Below are Young's modulus, density, elastic constant C13 and elastic constant C33 of 7 crystals that contain platinum. They come from PET-OMat-S calculations run in UPET.

\begin{tabular}{lrrrr}
\hline
crystal & Young's modulus (GPa) & density (g/cm³) & C13 (GPa) & C33 (GPa) \\
\hline
BaPt2B2 (I4/mmm) & 137.3 & 10.01 & 25.5 & 193.6 \\
Co2Pt2SnSb (R3m) & 29.2 & 10.90 & 107.0 & 139.3 \\
Fe2Pd3Pt3 (P-4m2) & 189.6 & 14.27 & 143.9 & 230.7 \\
CoPt (WC type) & 239.0 & 15.54 & 137.3 & 329.9 \\
Mn3Pt2Re3 (P-6m2) & 310.2 & 17.00 & 177.4 & 492.4 \\
Fe2Pd9Pt (P4/mmm) & 160.8 & 11.76 & 125.5 & 197.9 \\
Co3Pt2Si10 (R-3m) & 125.4 & 6.61 & 103.7 & 227.4 \\
\hline
\end{tabular}

On the whole, the density follows the Young's modulus upward. The tendency does not hold for BaPt2B2 and Co2Pt2SnSb. BaPt2B2 has a higher Young's modulus (137.3 GPa vs. 29.2 GPa). Its density is nonetheless lower (10.01 g/cm³ vs. 10.90 g/cm³). The Young's modulus ranges from 29.2 GPa for Co2Pt2SnSb to 310.2 GPa for Mn3Pt2Re3.